We calculated the effective hole mass, formation energy, minimum direct gap and mean nearest-neighbour distance of 8 crystals that contain cadmium at the PBEsol level with VASP 6.6.1. The values are listed in the table below.

| crystal | hole mass (mₑ) | formation energy (eV/atom) | minimum direct gap (eV) | mean nearest-neighbour distance (Å) |
|---|---|---|---|---|
| ZnCd2HgTe4 (Pm) | 0.092 | −0.31 | 0.32 | 2.73 |
| Tl2CdCl4 (I4/mmm) | 0.685 | −1.01 | 2.82 | 2.69 |
| Lu2CdSe4 (spinel) | 0.282 | −1.47 | 0.56 | 2.67 |
| MgZn3CdTe5 (R3m) | 0.256 | −0.46 | 0.94 | 2.66 |
| Mg3CdSe4 (P-43m) | 0.414 | −1.05 | 1.93 | 2.58 |
| MgZnCd2Se4 (P222_1) | 0.259 | −0.74 | 1.11 | 2.53 |
| CdZnS2 (Pm) | 0.353 | −0.69 | 1.27 | 2.38 |
| Mg3Zn4CdO8 (Pm) | 0.671 | −1.86 | 0.85 | 1.98 |

ZnCd2HgTe4 shows the highest formation energy of all entries, −0.31 eV/atom. At the other end of the range lies Mg3Zn4CdO8, with −1.86 eV/atom. In most cases, a crystal whose formation energy is higher has an effective hole mass that is smaller. The trend does not hold for Tl2CdCl4 and Lu2CdSe4. The formation energy is higher for Tl2CdCl4 (−1.01 eV/atom) than for Lu2CdSe4 (−1.47 eV/atom), but the effective hole mass of Tl2CdCl4, 0.685 mₑ, is larger than the 0.282 mₑ of Lu2CdSe4.